For this report I calculated the density and mean nearest-neighbour distance of 9 crystals of space group P4/mmm with PBEsol, using CP2K, and the results are collected in the table. The column with the mean atomic mass only depends on the formula, so it is not a calculated result.

```
crystal    density (g/cm³)  mean atomic mass (u)  mean nearest-neighbour distance (Å)
Hg2Pt               14.906                 198.8                                2.795
Cs2BrCl              4.272                  95.3                                3.637
Rb4HCl3              2.773                  56.2                                3.129
ZrHfTi2N4            8.217                  52.7                                2.181
Ba2ZrSnO6            6.520                  58.1                                2.267
K2ICl                2.616                  60.1                                3.366
Al3Co                4.164                  35.0                                2.527
Rb2PtCl4             3.738                  72.5                                2.613
Ti2ZnNi              6.487                  55.0                                2.609
```

When I compared the mean atomic mass with the mean nearest-neighbour distance, a higher mean atomic mass was most of the time linked to a larger mean nearest-neighbour distance. I noticed at least one case that does not fit. With 198.8 u, the mean atomic mass of Hg2Pt is higher than the 60.1 u of K2ICl, but the mean nearest-neighbour distance of Hg2Pt is smaller, at 2.795 Å against 3.366 Å. Of all the crystals in the table, Cs2BrCl has the largest mean nearest-neighbour distance (3.637 Å) and ZrHfTi2N4 the smallest (2.181 Å).